Calculated electron affinity and minimum direct gap for films with (11-20) faces that contain tellurium

For 9 films with (11-20) faces that contain tellurium we have calculated the electron affinity and minimum direct gap with LAK, using VASP, and the results are collected in the following table. The geometries entering these calculations come from a prior relaxation with PBEsol.

```
crystal             crystal structure                   film  electron affinity (eV)  minimum direct gap (eV)
CdPbTeSe(11-20)                  P3m1                  4.6 Å                   3.056                      2.5
Pb5TeSe2S2(11-20)                R-3m                  8.6 Å                   3.330                      1.5
CaMgTe2(11-20)                   P3m1                  7.1 Å                   2.594                      2.9
ZnCdTeSe(11-20)                  P3m1                  8.5 Å                   3.507                      2.1
MgCd4Te2Se3(11-20)                R3m                  4.4 Å                   3.381                      2.5
HgCdTe2(11-20)                    R3m                  4.6 Å                   3.414                      1.8
CdHgTeS(11-20)                      –  9 Å, S at the surface                   4.719                      0.9
Mg2TeS(11-20)                       –  9 Å, S at the surface                   2.848                      3.5
MgZnCd3Te5(11-20)                 R3m                  6.8 Å                   3.386                      2.2
```

On the whole, crystals with a larger minimum direct gap tend to have a smaller electron affinity, although the trend is not without exceptions. The tendency does not hold for ZnCdTeSe(11-20) and Pb5TeSe2S2(11-20). With a larger minimum direct gap (2.1 eV against 1.5 eV), ZnCdTeSe(11-20) still has a larger electron affinity (3.507 eV against 3.330 eV). The 4 crystals that contain magnesium have a mean minimum direct gap of 2.8 eV, while the remaining ones average 1.8 eV. The minimum direct gap ranges from 0.9 eV for CdHgTeS(11-20) up to 3.5 eV for Mg2TeS(11-20).